## Results for point defects in crystals that contain zinc: maximum shift of a host atom and defect formation energy

Below are 10 point defects in crystals that contain zinc, each with its maximum shift of a host atom and defect formation energy as calculated with PET-OMAD-S in UPET 0.3.1.

\begin{tabular}{lrrrr}
\hline
crystal & crystal structure & defect & max. shift of a host atom (Å) & defect formation energy (eV) \\
\hline
Zn3CdO4 & P-4m2 & Zn interstitial, cell of 33 atoms & 0.54 & 2.258 \\
HfZn2 & cubic Laves & Zn-on-Hf antisite, cell of 24 atoms & 0.10 & -0.104 \\
LaYZn5Pd5 & P3m1 & Pd vacancy (next to 6 Pd and 2 Zn), cell of 35 atoms & 0.20 & 1.588 \\
ZnS & P6\_3mc & S vacancy (site 2 of 3), cell of 35 atoms & 0.70 & 2.038 \\
ZnPd6Pb & P4/mmm & Pd vacancy (site 2 of 2), cell of 31 atoms & 0.10 & 1.049 \\
ZnAl4Pd & R-3m & Pd-on-Zn antisite, cell of 24 atoms & 0.04 & -1.894 \\
MgZnCd2TeS3 & Pm & Cd-on-Zn antisite, cell of 32 atoms & 0.18 & 0.388 \\
Zn3SeS2 & C222\_1 & S vacancy (site 2 of 2), cell of 23 atoms & 0.67 & 3.628 \\
ZnCu2GeTe4 & I-42m & Te-on-Cu antisite, −0.5\% biaxial strain in the (001) plane, cell of 32 atoms & 1.57 & 1.849 \\
ZnAu & CsCl type & Zn-on-Au antisite, cell of 32 atoms & 0.06 & -0.060 \\
\hline
\end{tabular}

Ranking the crystals by defect formation energy and by maximum shift of a host atom gives broadly similar orders, with a higher defect formation energy usually meaning a larger maximum shift of a host atom. Counter to this tendency, the maximum shift of a host atom of the Zn interstitial in Zn3CdO4 (0.54 Å) is smaller than that of the Te-on-Cu antisite in ZnCu2GeTe4 (1.57 Å), even though the defect formation energy of the Zn interstitial in Zn3CdO4 is higher (2.258 eV vs 1.849 eV). The Pd-on-Zn antisite in ZnAl4Pd marks the lower end of the defect formation energy values with −1.894 eV, and the S vacancy in Zn3SeS2 the upper end with 3.628 eV. For the 3 crystals that contain sulfur, the mean defect formation energy comes to 2.018 eV. The remaining crystals average 0.669 eV.

All defects carry no charge. Their energies assume that atoms are exchanged with the pure elements.